Using Elk and PW91, the minimum direct gaps were calculated for 7 crystals of two elements, as listed in the table below. Before these calculations, all structures had been relaxed with LDA. Unlike the other columns, the mean atomic mass is not computed but simply read off from the formula.

| crystal | structure | mean atomic mass (u) | minimum direct gap (eV) |
|---|---|---|---|
| SnO2 | rutile | 50.24 | 1.3 |
| Ag2Se | Pn-3m | 98.24 | 1.6 |
| BaTe | rock salt | 132.47 | 1.9 |
| BaO | rock salt | 76.66 | 1.9 |
| BaSe | rock salt | 108.15 | 2.1 |
| BaS | rock salt | 84.70 | 2.2 |
| HfO2 | fluorite | 70.16 | 3.9 |

Knowing the minimum direct gap of a crystal in this table tells you little about its mean atomic mass. HfO2 has the largest minimum direct gap in the table, at 3.9 eV, and SnO2 the smallest, at 1.3 eV.